I calculated the minimum optical phonon frequency, density and band gap of 18 crystals that contain oxygen with LDA, running CP2K, and set out the values in the table below.

| crystal | structure | min. optical phonon at Γ (cm⁻¹) | density (g/cm³) | band gap (eV) |
|---|---|---|---|---|
| CO2 | P4_12_12 | 174 | 3.3 | 6.5 |
| Si2N2O | Cmc2_1 | 193 | 2.9 | 5.9 |
| B3AsO6 | C2 | 140 | 3.2 | 4.6 |
| Sc2O3 | C2/m | 107 | 4.0 | 3.7 |
| GeO2 | I4_1/amd | 198 | 5.7 | 2.7 |
| SnSiO4 | Cmmm | 135 | 6.1 | 2.4 |
| SnO2 | I4_1/amd | 149 | 6.3 | 1.6 |
| SnPbBi2O6 | R-3 | 67 | 8.9 | 1.4 |
| GeSnO3 | Amm2 | −218 | 6.2 | 1.3 |
| InPO3 | R3m | 65 | 5.7 | 1.0 |
| BiO2 | C2/c | 57 | 9.6 | 1.0 |
| ScTlO2 | R-3m | 31 | 8.4 | 0.7 |
| CuBiSeO | P4/nmm | 50 | 9.1 | 0.2 |
| CuPbO2 | P4mm | 134 | 8.8 | 0.0 |
| HgO2 | Pa-3 | 32 | 9.7 | 0.0 |
| Ti2SiO2 | I-4m2 | −76 | 3.4 | 0.0 |
| VCdO3 | Cmmm | −187 | 4.5 | 0.0 |
| MgPb3O4 | P4/mmm | −349 | 9.3 | 0.0 |

- A larger band gap goes, in most cases, with a higher minimum optical phonon frequency.
- Consider GeSnO3 and CuPbO2. The band gap is 1.3 eV for GeSnO3 and 0.0 eV for CuPbO2, so GeSnO3 has the larger band gap. Its minimum optical phonon frequency, however, is lower: −218 cm⁻¹, as against 134 cm⁻¹.
- Of the crystals in the table, GeO2 has the highest minimum optical phonon frequency, 198 cm⁻¹, and MgPb3O4 the lowest, −349 cm⁻¹.

In the table of phonon frequencies, a negative entry stands for an imaginary frequency. Where one appears, I take it to mean that the structure is not stable in this form.